A table of maximum zone-centre phonon frequency without LO shift, formation energy, minimum optical phonon frequency and mean nearest-neighbour distance for crystals of four elements

For 9 crystals of four elements, the maximum zone-centre phonon frequency without LO shift, formation energy, minimum optical phonon frequency and mean nearest-neighbour distance given below were calculated with SevenNet-l3i5 in SevenNet 0.13.0.

```
crystal       structure  max. phonon at Γ, no LO shift (cm⁻¹)  formation energy (eV/atom)  min. optical phonon at Γ (cm⁻¹)  mean nearest-neighbour distance (Å)
LuScAl2O6         I-42m                                 809.9                     -3.1743                          -253.06                                1.940
Ba3Ti2TaO9         Cmmm                                 604.3                     -3.0488                           -29.50                                2.181
In2CdSiO6         P-6m2                                1014.4                     -1.4988                          -207.67                                1.958
Rb2ZnPtCl6        P-3m1                                 264.0                     -1.2661                            24.58                                2.705
Ba2TiSnSe6       P4/mmm                                 233.1                     -1.1464                          -134.62                                2.796
Zn2CuSnO4          C2/m                                 588.9                     -1.0766                            75.37                                1.958
Cd4Ni2Te3Se3         Pm                                 217.7                     -0.3270                            11.10                                2.543
AlGaIn2As4        P-4m2                                 336.8                     -0.3217                            50.99                                2.551
GaIn4As4P           R3m                                 331.2                     -0.2464                            33.23                                2.583
```

Ordered by maximum zone-centre phonon frequency without LO shift, the crystals fall roughly into the reverse order of mean nearest-neighbour distance. One departure from this trend concerns Rb2ZnPtCl6 and Cd4Ni2Te3Se3. Although the maximum zone-centre phonon frequency without LO shift of Rb2ZnPtCl6 is higher (264.0 cm⁻¹ versus 217.7 cm⁻¹), its mean nearest-neighbour distance is larger (2.705 Å versus 2.543 Å). The smallest mean nearest-neighbour distance, 1.940 Å, belongs to LuScAl2O6, and the largest, 2.796 Å, to Ba2TiSnSe6. Imaginary phonon frequencies are given in the table as negative values. Each one indicates an instability of the structure in its present form.